Here you will find calculated values of the volume per atom, refractive index at 193 nm and density for 8 crystals that contain tellurium. The calculations were done with rev-vdW-DF2 in VASP. Please keep in mind that the mean atomic mass follows from the formula alone and did not come out of the calculations.

```
crystal      structure  volume per atom (Å³)  refractive index at 193 nm  mean atomic mass (u)  density (g/cm³)
Te2C              Cmce                  32.3                         2.1                    89              4.6
PdGeTe3           C2/m                  29.9                         1.3                   112              6.2
SiSbTe2S            P1                  29.5                         1.3                    87              4.9
Ga3SbTe4Se2         Pm                  28.2                         1.3                   100              5.9
Si2Sb2Te3S3         P1                  28.1                         1.5                    78              4.6
SiTe2        CdI2 type                  27.7                         1.3                    94              5.7
SbAs3Te4Se2         Pm                  27.7                         1.2                   101              6.1
Si2Sb2TeS5          P1                  24.9                         1.7                    59              3.9
```

The refractive index at 193 nm ranges from 1.2 for SbAs3Te4Se2 to 2.1 for Te2C. There is a tendency, with some exceptions, for the refractive index at 193 nm to be lower in crystals where the density is higher. Compare Te2C with Si2Sb2TeS5. Although Te2C has the higher density (4.6 g/cm³, against 3.9 g/cm³ for Si2Sb2TeS5), its refractive index at 193 nm of 2.1 is higher than the 1.7 of Si2Sb2TeS5.

The calculations say nothing about whether all of these crystals can be made, and a few of them exist only on paper.